We calculated the transverse speed of sound, elastic constant C11, shear modulus and lattice parameter a of 7 crystals of space group P-43m that contain carbon. The method was LDA, and the program was CP2K 2026.2. The results are in the table.

```
crystal  transverse speed of sound (km/s)  C11 (GPa)  shear modulus (GPa)   a (Å)
Sn5C3                                2.77      151.9                 52.6  5.3434
Ge7C                                 3.26      150.2                 60.9  5.3232
Si7C                                 5.46      193.4                 77.9  5.1171
Ge5C3                                4.35      262.0                113.7  4.7869
Si5C3                                6.53      298.7                127.6  4.5974
Si3C5                                8.37      492.1                235.8  4.1439
SiC7                                10.23      765.9                365.9  3.7620
```

Of all the crystals, Sn5C3 reached the largest lattice parameter a: 5.3434 Å. SiC7 had the smallest lattice parameter a: 3.7620 Å. Sorted by shear modulus, the crystals stood in exactly the reverse order of a sort by lattice parameter a. There was no exception.